### A table of minimum direct gap and formation energy for crystals of four elements

We calculated the minimum direct gap and formation energy of 7 crystals of four elements with PBEsol, using Quantum ESPRESSO, and collected the results in the table. The formula alone determines the mean atomic mass, so that column is not a result of the calculations.

| crystal | structure | minimum direct gap (eV) | formation energy (eV/atom) | mean atomic mass (u) |
|---|---|---|---|---|
| LaTaSi2O8 | I-4m2 | 3.231 | −2.93 | 42.0 |
| BaLaScO4 | I4mm | 3.045 | −3.30 | 55.0 |
| CsGeI2Cl | Pmmm | 1.855 | −1.10 | 99.0 |
| Mg3ZnSi4P8 | P1 | 1.532 | −0.38 | 31.2 |
| HgPbSeS | R3m | 0.734 | −0.29 | 129.7 |
| ZnHg2PbS4 | R3m | 0.458 | −0.33 | 100.2 |
| MgHg2PbTe4 | R3m | 0.217 | −0.27 | 142.9 |

Crystals with a higher formation energy mostly have a smaller minimum direct gap. Not every pair follows this. For LaTaSi2O8 and BaLaScO4 the formation energy is −2.93 eV/atom and −3.30 eV/atom, and the minimum direct gap is 3.231 eV and 3.045 eV, so LaTaSi2O8 has the higher formation energy but the larger minimum direct gap. The 3 crystals that contain lead have a mean formation energy of −0.30 eV/atom, the others one of −1.93 eV/atom. Among these crystals, BaLaScO4 has the lowest formation energy (−3.30 eV/atom) and MgHg2PbTe4 the highest (−0.27 eV/atom).